## Crystals of space group R3m: band gaps

For 16 crystals of space group R3m, we calculated band gaps with PBEsol in GPAW 26.7.0. The results are in the table. All crystal structures had been relaxed with LDA before these calculations. The mean atomic mass is not a calculated result. It follows from the formula.

| crystal | mean atomic mass (u) | band gap (eV) |
|---|---|---|
| ZrTiPb2O6 | 65 | 2.5 |
| SiGe2C | 46 | 0.0 |
| MgHgSe2 | 96 | 0.3 |
| Hg2AsI | 151 | 0.0 |
| Ga2AsP | 61 | 1.2 |
| Si3GeO8 | 24 | 4.9 |
| ScAlN2 | 25 | 2.9 |
| SnPbSb2 | 142 | 0.0 |
| BiSb | 165 | 0.0 |
| ScNbCo2Sb2 | 83 | 1.0 |
| MgPbS2 | 74 | 1.1 |
| CrAgTeSe | 92 | 0.0 |
| ZrSi3O8 | 25 | 4.6 |
| Si2GeN4 | 26 | 2.6 |
| InAlN2 | 42 | 0.9 |
| CrAgTeS | 80 | 0.0 |

In most cases, the crystal with the higher mean atomic mass has the smaller band gap. ScNbCo2Sb2 and SiGe2C break the trend. With 83 u, the mean atomic mass of ScNbCo2Sb2 is higher than the 46 u of SiGe2C. The band gap of ScNbCo2Sb2 is larger, though: 1.0 eV against 0.0 eV. The 3 crystals that contain oxygen have a mean band gap of 4.0 eV. For the others, the mean is 0.8 eV. Calculations like these cannot tell whether each crystal can be made. Some of them exist only on paper.